Calculations with PBE in VASP gave maximum gap near the Fermi level and change in volume per atom for 7 point defects in crystals that contain sodium. The results are listed below.

```
crystal,crystal structure,defect,max. gap near the Fermi level (eV),change in volume (%)
NaLiNb2O6,R3,"Hf-doped, cell of 40 atoms",3.20,1.2
NaLiTaNbO6,R3,"Zn-doped, cell of 40 atoms",2.90,-1.7
Na2Se,antifluorite,"K-doped, cell of 48 atoms",2.01,1.4
NaLi7O4,P-43m,"Co-doped, cell of 48 atoms",1.84,-0.9
Na3WN3,Cc,"Ca-doped, cell of 28 atoms",1.53,2.1
KNa2AuO2,Pnnm,12.5% Cl,1.37,10.9
Na3BN2,P2_1/c,"Hg-doped, cell of 24 atoms",0.96,9.6
```

KNa2AuO2 with 12.5% Cl has the largest change in volume per atom in the table, 10.9 %. The smallest change in volume per atom belongs to Zn-doped NaLiTaNbO6, with −1.7 %. A larger maximum gap near the Fermi level mostly goes with a smaller change in volume per atom.

Compare Hf-doped NaLiNb2O6 and Zn-doped NaLiTaNbO6. For Hf-doped NaLiNb2O6, the maximum gap near the Fermi level is 3.20 eV, for Zn-doped NaLiTaNbO6 it is 2.90 eV. So the maximum gap near the Fermi level of Hf-doped NaLiNb2O6 is larger. But the change in volume per atom of Hf-doped NaLiNb2O6, 1.2 %, is larger than that of Zn-doped NaLiTaNbO6, −1.7 %. For the 3 crystals that contain lithium, the change in volume per atom averages −0.5 %. For the remaining crystals it averages 6.0 %.